The table lists the density of states near the Fermi level, defect formation energy and maximum shift of a host atom of 7 point defects in crystals that contain oxygen, calculated with PBE in the unnamed code.

| crystal | crystal structure | defect | DOS within 0.4 eV of the Fermi level (states/eV per atom) | defect formation energy (eV) | max. shift of a host atom (Å) |
|---|---|---|---|---|---|
| NiAgO2 | R-3m | O vacancy, cell of 27 atoms | 0.4 | 1.68 | 0.251 |
| Ba4FeNiO8 | Pc | O vacancy (site 8 of 8), cell of 27 atoms | 0.3 | 1.41 | 0.673 |
| In2CO | R3m | In vacancy (next to 1 C and 3 O), cell of 27 atoms | 0.3 | 1.48 | 1.113 |
| LaCoO3 | R-3c | Co vacancy, cell of 39 atoms | 0.6 | 1.73 | 0.214 |
| TiVW2O8 | Immm | Ti-on-W antisite, cell of 36 atoms | 0.4 | -2.99 | 0.137 |
| Ca3Cu2Cl2O4 | I4/mmm | F interstitial, cell of 45 atoms | 0.2 | -1.39 | 0.447 |
| MnNi6O8 | Fm-3m | O vacancy (6-fold site), cell of 29 atoms | 0.5 | 1.84 | 0.115 |

Crystals with a higher density of states near the Fermi level mostly had a smaller maximum shift of a host atom. Against this, the In vacancy in In2CO had a higher density of states near the Fermi level than the F interstitial in Ca3Cu2Cl2O4 (0.3 states/eV per atom and 0.2 states/eV per atom), while its maximum shift of a host atom was larger (1.113 Å and 0.447 Å). The highest density of states near the Fermi level in the table belonged to the Co vacancy in LaCoO3 (0.6 states/eV per atom), the lowest to the F interstitial in Ca3Cu2Cl2O4 (0.2 states/eV per atom).

All defects were treated as neutral. Defect energies were computed for atoms exchanged with the pure elements.